We look at the minimum direct gap and effective electron mass of 10 crystals that contain silicon. The numbers are calculated, not measured. The method is mBJ, and the program is VASP 6.6.1. Structure relaxation was done separately, with r2SCAN. The column for mean atomic mass comes from the chemical formula alone.

| crystal | structure | mean atomic mass (u) | minimum direct gap (eV) | electron mass (mₑ) |
|---|---|---|---|---|
| HfSiSn2O8 | Pmmm | 48 | 3.20 | 0.4 |
| SiGe5N8 | Pm | 36 | 3.98 | 0.3 |
| Si2SnCO8 | Imm2 | 26 | 4.10 | 0.4 |
| SnSiO4 | P2_1 | 35 | 4.65 | 0.7 |
| SiGeSnO6 | P2 | 35 | 5.42 | 0.6 |
| SnSiO4 | I-4 | 35 | 5.79 | 0.9 |
| CsAlSiO4 | P6_3 | 36 | 7.17 | 0.5 |
| RbAlSiO4 | P6_3 | 29 | 7.49 | 0.5 |
| KAlSiO4 | P6_3 | 23 | 7.65 | 0.6 |
| NaAlSiO4 | P6_3 | 20 | 7.79 | 0.6 |

Crystals with a larger minimum direct gap mostly have a lower mean atomic mass. This is a tendency, not a strict rule. CsAlSiO4 and Si2SnCO8 do not fit the tendency. CsAlSiO4 has a larger minimum direct gap (7.17 eV, against 4.10 eV for Si2SnCO8). Its mean atomic mass is higher all the same (36 u, against 26 u). The series NaAlSiO4 7.79 eV, KAlSiO4 7.65 eV, RbAlSiO4 7.49 eV, CsAlSiO4 7.17 eV replaces one element by the next one down its group. The minimum direct gap goes down every time. The mean minimum direct gap is 7.53 eV for the 4 crystals that contain aluminium. It is 4.52 eV for the others.